Below are calculated values of minimum direct gap, electron affinity and ionisation energy for 6 films that contain arsenic. All calculations used LDA in SIESTA 5.4.2. Structures: relaxed in advance with HSE06, not with the method used for these values.

```
crystal          crystal structure    film  minimum direct gap (eV)  electron affinity (eV)  ionisation energy (eV)
BaMg2As2(11-20)              P-3m1  11.2 Å                     1.10                    2.87                     3.8
ZnInAsTe(11-20)                R3m   8.6 Å                     1.10                    4.11                     5.2
Al2BAs3(010)                  Imm2  11.4 Å                     0.91                    4.11                     4.8
SrMg2As2(10-11)              P-3m1  10.1 Å                     1.53                    2.31                     3.8
GaAlAs2(110)                 I-42d   6.0 Å                     0.48                    4.98                     5.3
ZnInAsSe(11-20)                R3m  12.5 Å                     1.02                    4.35                     5.4
```

Sorting by ionisation energy shows a tendency: a higher ionisation energy is usually paired with a larger electron affinity. One exception is ZnInAsSe(11-20) against GaAlAs2(110): ZnInAsSe(11-20) has the higher ionisation energy (5.4 eV against 5.3 eV), yet its electron affinity is smaller (4.35 eV against 4.98 eV).